### Calculated density of states near the Fermi level and volume per atom of crystals of space group I4/mmm

This table covers 12 crystals of space group I4/mmm. Their density of states near the Fermi level and volume per atom were calculated with r2SCAN+rVV10 using VASP 6.6.1. Unlike the other columns, the mean atomic mass requires no calculation beyond the formula.

```
crystal	DOS within 0.2 eV of the Fermi level (states/eV per atom)	volume per atom (Å³)	mean atomic mass (u)
Ti2Te2C	0.7	22.7	72.6
Pd5B	0.6	13.9	90.5
NbAu2	0.6	17.3	162.3
HfTi2Si2	0.6	16.3	66.1
PdPb2	0.6	24.2	173.6
LaRh2Ge2	0.5	18.5	98.0
LaRu2As2	0.5	18.8	98.2
TaAs2	0.4	16.6	110.3
SiGe2	0.4	18.5	57.8
Ti2Se2C	0.4	19.5	53.1
Hf2Ag	0.4	20.2	155.0
WGe2	0.2	14.9	109.7
```

Of the crystals listed, PdPb2 has the largest volume per atom, 24.2 Å³, and Pd5B the smallest, 13.9 Å³. Sorting the table by volume per atom does not bring the densities of states near the Fermi level into any clear order.